For this numerical experiment the band gap, density and volume per atom of 13 crystals that contain oxygen were calculated with WC, using SIESTA, and the results are collected in the following table. The mean atomic mass listed for each crystal follows from its formula alone and does not come from the calculations.

| crystal | structure | band gap (eV) | density (g/cm³) | mean atomic mass (u) | volume per atom (Å³) |
|---|---|---|---|---|---|
| HfO2 | fluorite | 3.73 | 10.91 | 70.2 | 10.7 |
| ZrO2 | fluorite | 3.25 | 6.24 | 41.1 | 10.9 |
| ZrHf2TiO8 | Immm | 2.54 | 7.20 | 52.0 | 12.0 |
| KLaHfTiO6 | F-43m | 2.33 | 6.56 | 50.0 | 12.7 |
| SrHfO3 | P4/mbm | 3.59 | 7.68 | 62.8 | 13.6 |
| W3MoO12 | Pmm2 | 0.18 | 6.26 | 52.5 | 13.9 |
| Ag3AsO3 | R3c | 1.91 | 7.61 | 63.8 | 13.9 |
| Na2O | antifluorite | 1.90 | 2.39 | 20.7 | 14.4 |
| La2PdO4 | I4/mmm | 0.00 | 7.31 | 64.0 | 14.5 |
| La2CrO6 | I-42m | 2.40 | 5.03 | 47.3 | 15.6 |
| KNa3O2 | Pn-3m | 1.54 | 2.36 | 23.3 | 16.4 |
| Ba3PdO4 | I4/mmm | 2.01 | 6.78 | 72.8 | 17.8 |
| CsGaSeO | Pmm2 | 0.00 | 4.88 | 74.4 | 25.3 |

The calculated volume per atom reaches its largest value for CsGaSeO, namely 25.3 Å³, and its smallest for HfO2, namely 10.7 Å³. A general tendency emerges from the data, in that a smaller volume per atom is usually found in crystals with a larger band gap.

Not all crystals follow the trend, as Ba3PdO4 and W3MoO12 show. The band gap is larger for Ba3PdO4 (2.01 eV versus 0.18 eV), but the volume per atom of Ba3PdO4, 17.8 Å³, is larger than that of W3MoO12, 13.9 Å³. In the results for La2CrO6 and Ag3AsO3, the expected ordering is broken once more, as the volume per atom of La2CrO6, 15.6 Å³, is larger than the 13.9 Å³ of Ag3AsO3, even though La2CrO6 has the larger band gap, with 2.40 eV compared with 1.91 eV. Averaged over the 4 crystals that contain hafnium, the volume per atom comes to 12.2 Å³, compared with 15.9 Å³ for the others.

These results say nothing about whether all of the crystals can be made, and some of them have so far existed only on paper.